Values of surface energy, mean nearest-neighbour distance and band gap across films that contain cadmium

Using VASP 6.6.1 at the PBE level, we calculated the surface energy, mean nearest-neighbour distance and band gap of 19 films that contain cadmium. The table summarizes the results.

| crystal | crystal structure | film | surface energy (J/m²) | mean nearest-neighbour distance (Å) | band gap (eV) |
|---|---|---|---|---|---|
| Cd3Br4F2(100) | I4/mmm | 8.1 Å | 0.06 | 2.458 | 2.3 |
| HgCdTe2(11-20) | R3m | 4.7 Å | 0.12 | 2.788 | 1.5 |
| CdHgAsI(11-20) | R3m | 6.9 Å | 0.12 | 2.619 | 1.5 |
| Zn2CdTe3(11-20) | P3m1 | 8.9 Å | 0.20 | 2.667 | 1.6 |
| CdSe(10-10) | wurtzite | 3.8 Å | 0.20 | 2.610 | 1.7 |
| ZnCdSe2(11-20) | P3m1 | 8.4 Å | 0.20 | 2.490 | 1.7 |
| CdTe(110) | zinc blende | 7.0 Å | 0.22 | 2.819 | 1.5 |
| MgCdTe2(11-20) | P3m1 | 11.4 Å | 0.23 | 2.793 | 1.8 |
| Zn4CdSe5(100) | I-4m2 | 4.1 Å | 0.23 | 2.422 | 2.1 |
| Zn3Cd2SeS4(11-20) | R3m | 4.0 Å | 0.24 | 2.345 | 2.4 |
| Cd3TeSeS(010) | Imm2 | 11.1 Å | 0.24 | 2.631 | 1.1 |
| Zn4CdSeS4(11-20) | R3m | 7.9 Å | 0.27 | 2.340 | 2.0 |
| Cd5Te2S3(100) | I-4m2 | 6.6 Å | 0.29 | 2.614 | 1.1 |
| CdSn2Te3(10-10) | P-3m1 | 3.9 Å | 0.29 | 2.877 | 0.4 |
| Cd2P3Cl(001) | C2/c | 15.1 Å | 0.65 | 2.412 | 0.0 |
| Mg5Cd(010) | C2/m | 14.3 Å | 0.74 | 3.092 | 0.0 |
| CdO(110) | rock salt | 5.1 Å | 1.21 | 2.334 | 0.0 |
| Ti2Cd(110) | I4/mmm | 6.1 Å | 1.62 | 2.812 | 0.0 |
| MgZn2CdO4(010) | Amm2 | 4.0 Å | 2.37 | 1.966 | 0.0 |

A higher surface energy mostly goes with a smaller band gap. Zn3Cd2SeS4(11-20) departs from this trend: its surface energy of 0.24 J/m² exceeds the 0.12 J/m² of HgCdTe2(11-20), yet its band gap of 2.4 eV is larger than the 1.5 eV of HgCdTe2(11-20). The highest surface energy belongs to MgZn2CdO4(010) (2.37 J/m²), the lowest to Cd3Br4F2(100) (0.06 J/m²).